Listed here are 9 crystals with the antifluorite structure together with their lattice parameter a, formation energy and density. The values come from SevenNet-l3i5 calculations run in SevenNet. Unlike the other columns, the mean atomic mass is taken from the formula, not calculated.

| crystal | a (Å) | mean atomic mass (u) | formation energy (eV/atom) | density (g/cm³) |
|---|---|---|---|---|
| Ba2Si | 8.07 | 101 | −0.2984 | 3.8 |
| Sr2Si | 7.69 | 68 | −0.3307 | 3.0 |
| Na2Te | 7.35 | 58 | −0.9518 | 2.9 |
| Ca2Si | 7.17 | 36 | −0.4342 | 1.9 |
| Ag2Se | 6.47 | 98 | −0.0525 | 7.2 |
| Mg2Si | 6.36 | 26 | −0.1013 | 2.0 |
| Al2Cu | 5.79 | 39 | −0.2043 | 4.0 |
| Cu2Ge | 5.69 | 67 | 0.1393 | 7.2 |
| V2Ni | 5.55 | 54 | 0.4550 | 6.2 |

Crystals with a higher formation energy tend to have a smaller lattice parameter a. The trend does not hold for Ba2Si and Na2Te. Although Ba2Si has a higher formation energy (−0.2984 eV/atom versus −0.9518 eV/atom), its lattice parameter a is larger, at 8.07 Å compared with 7.35 Å. A further case is Ag2Se compared with Al2Cu. Although Ag2Se has the higher formation energy (−0.0525 eV/atom versus −0.2043 eV/atom), its lattice parameter a is larger, at 6.47 Å versus 5.79 Å. In the series Mg2Si 6.36 Å, Ca2Si 7.17 Å, Sr2Si 7.69 Å, Ba2Si 8.07 Å, only one element changes, moving down its group, and the lattice parameter a rises at each step. Of all entries, V2Ni shows the smallest lattice parameter a, 5.55 Å, while Ba2Si shows the largest, 8.07 Å. The 4 crystals that contain silicon have a mean lattice parameter a of 7.32 Å, while the others have a mean of 6.17 Å.